The following table contains calculated values of the Poisson's ratio, band gap and shear modulus for 6 crystals that contain silicon. The calculations were carried out in SIESTA with AM05.

```
crystal,Poisson's ratio,band gap (eV),shear modulus (GPa)
HfSi2 (Fddd),0.20,0.00,113.9
OsSi (P2_13),0.33,0.50,94.5
MoSiAs (P4/nmm),0.28,0.00,91.1
CoSi (P2_13),0.27,0.00,137.0
SiCO4 (F-43m),0.34,6.15,60.4
RuSi (P2_13),0.29,0.23,118.6
```

Crystals with a larger band gap mostly have a higher Poisson's ratio as well.